## Crystals of space group Pm that contain nitrogen: band gaps

Below are band gaps of 7 crystals of space group Pm that contain nitrogen. None of the values is measured. They were computed in VASP 6.6.1 with r2SCAN+rVV10. The structures were relaxed beforehand with PBEsol. The formula determines the mean atomic mass. No calculation was involved.

| crystal | mean atomic mass (u) | band gap (eV) |
|---|---|---|
| ZrHfCN | 73.93 | 0.00 |
| Cs2K2NCl | 65.58 | 0.00 |
| NbZn2BiN4 | 61.08 | 1.04 |
| AlGa2BAs2N2 | 44.39 | 0.00 |
| SiGe3Sn2N8 | 42.53 | 1.83 |
| AlIn2BN4 | 40.43 | 0.87 |
| AlGa2N3 | 34.74 | 2.83 |

The mean atomic mass and the band gap tend to move in opposite directions. Crystals with a higher mean atomic mass mostly have a smaller band gap. NbZn2BiN4 and AlGa2BAs2N2 form an exception. NbZn2BiN4 has a higher mean atomic mass (61.08 u against 44.39 u). Its band gap is larger all the same (1.04 eV against 0.00 eV).